Calculated volume per atom, Poisson's ratio and elastic constant C33 for crystals that contain bismuth

Below are volume per atom, Poisson's ratio and elastic constant C33 for 6 crystals that contain bismuth. Every value is a calculated result. The calculations used MACE-MPA-0 and were run in MACE.

```
crystal            volume per atom (Å³)  Poisson's ratio  C33 (GPa)
ZnPbBi2O6 (R3)                   14.679            0.378         92
GaNi3Bi (P-6m2)                  15.776            0.373        222
GdV2BiO8 (I-4m2)                 14.599            0.356        259
LiAgBi2O6 (R3)                   13.566            0.345        115
YAl2BiO6 (P-3m1)                 12.599            0.325        275
YBi2ClO4 (P4/mmm)                17.358            0.324         68
```

- Crystals with a higher elastic constant C33 mostly have a smaller volume per atom.
- Compare GaNi3Bi with ZnPbBi2O6. The elastic constant C33 is 222 GPa for GaNi3Bi and 92 GPa for ZnPbBi2O6, so it is higher for GaNi3Bi. The volume per atom is 15.776 Å³ for GaNi3Bi and 14.679 Å³ for ZnPbBi2O6, which is larger for GaNi3Bi.
- The elastic constant C33 is highest for YAl2BiO6 (275 GPa) and lowest for YBi2ClO4 (68 GPa).